## Work function and density of states near the Fermi level for a set of films with (11-20) faces

The table lists the work function and density of states near the Fermi level of 7 films with (11-20) faces, calculated with LDA in GPAW. Structural relaxation preceded these calculations and was carried out with PBEsol.

```
crystal             crystal structure                    film  work function (eV)  DOS within 0.2 eV of the Fermi level (states/eV per atom)
Zr5Hf3Al2(11-20)                    –  8 Å, Al at the surface                3.71                                                       1.30
Mg2Zr5Hf3(11-20)                    –  8 Å, Mg at the surface                3.46                                                       1.17
CuIr(11-20)                   WC type                   4.0 Å                4.81                                                       1.15
CoCuSn2(11-20)                  P-3m1                   6.0 Å                4.43                                                       0.72
Zr5Be3Ga2B5(11-20)                  –  8 Å, Ga at the surface                4.71                                                       0.50
Ti2CS(11-20)                 P6_3/mmc                   7.9 Å                4.09                                                       0.50
CoNiSi4(11-20)                   R-3m                   7.5 Å                5.17                                                       0.38
```

- Crystals with a larger work function tend to have a lower density of states near the Fermi level.
- CuIr(11-20) and Ti2CS(11-20) run against this tendency: CuIr(11-20) has the larger work function (4.81 eV against 4.09 eV), yet its density of states near the Fermi level is higher (1.15 states/eV per atom against 0.50 states/eV per atom).
- The density of states near the Fermi level ranges from 0.38 states/eV per atom for CoNiSi4(11-20) to 1.30 states/eV per atom for Zr5Hf3Al2(11-20).